### Band gap and effective hole mass calculated for crystals of 5 elements

This table reports the band gap and effective hole mass of 8 crystals of 5 elements, calculated with LDA using VASP 6.6.1. Structural relaxation had been carried out separately with PBE, prior to the calculations reported here. The column of mean atomic masses is derived from the formulas rather than computed.

\begin{tabular}{lrrrr}
\hline
crystal & structure & band gap (eV) & mean atomic mass (u) & hole mass (mₑ) \\
\hline
ZrSi2GeN4O2 & P1 & 3.1 & 31 & 2.9 \\
Lu2TaNbSi4O16 & P-4m2 & 2.6 & 41 & 2.4 \\
Ba3ZrTiSnO9 & Amm2 & 2.5 & 54 & 1.3 \\
BaSrTiSnO6 & Pmmm & 2.4 & 49 & 1.1 \\
Zn4Si2GeSnN8 & P1 & 1.8 & 39 & 0.6 \\
Sn2Pb4TeSeS4 & Amm2 & 0.7 & 117 & 0.7 \\
Cs2SnI3BrCl2 & Cm & 0.6 & 102 & 0.8 \\
Y2Sc4AlInN8 & P-1 & 0.5 & 38 & 0.5 \\
\hline
\end{tabular}

Moving to entries with a larger band gap, one usually finds that the effective hole mass is larger as well. An exception is Zn4Si2GeSnN8: its band gap (1.8 eV) is larger than that of Cs2SnI3BrCl2 (0.6 eV), yet its effective hole mass, 0.6 mₑ, is smaller than that of Cs2SnI3BrCl2 (0.8 mₑ).

Of all entries, Y2Sc4AlInN8 has the smallest effective hole mass at 0.5 mₑ, whereas ZrSi2GeN4O2 reaches 2.9 mₑ, the largest effective hole mass listed. The 4 crystals that contain oxygen have a mean effective hole mass of 1.9 mₑ, compared with 0.7 mₑ for the rest.